## Computed lattice parameter a, density, maximum atomic spin moment and Fermi velocity for crystals of the CsCl type

This section records the lattice parameter a, density, maximum atomic spin moment and Fermi velocity calculated for 10 crystals of the CsCl type. All values came from PBE calculations carried out in VASP.

```
crystal,a (Å),density (g/cm³),max. spin moment of an atom (μB),mean Fermi velocity (×10⁵ m/s)
RuRe,3.08,16.25,0.32,3.839
MnHg,3.31,11.71,3.82,4.371
MnRh,3.03,9.40,3.48,3.891
GdCu,3.51,8.46,6.81,4.219
GdZn,3.61,7.88,6.94,3.271
ZrCo,3.19,7.65,1.05,3.943
VFe,2.88,7.43,1.12,2.939
AlFe,2.87,5.79,0.73,3.084
CeMg,3.85,4.79,0.74,0.908
EuMg,4.00,4.58,6.61,2.315
```

Of the crystals in the table, RuRe had the highest density, at 16.25 g/cm³, and EuMg the lowest, at 4.58 g/cm³. Crystals with a higher Fermi velocity tended to have a higher density as well. Compared with RuRe, GdCu had a higher Fermi velocity, 4.219 ×10⁵ m/s against 3.839 ×10⁵ m/s, and yet a lower density, 8.46 g/cm³ against 16.25 g/cm³, contrary to the tendency. Although their Fermi velocity was almost identical, 3.839 ×10⁵ m/s for RuRe and 3.891 ×10⁵ m/s for MnRh, the two differed clearly in density, with 16.25 g/cm³ against 9.40 g/cm³.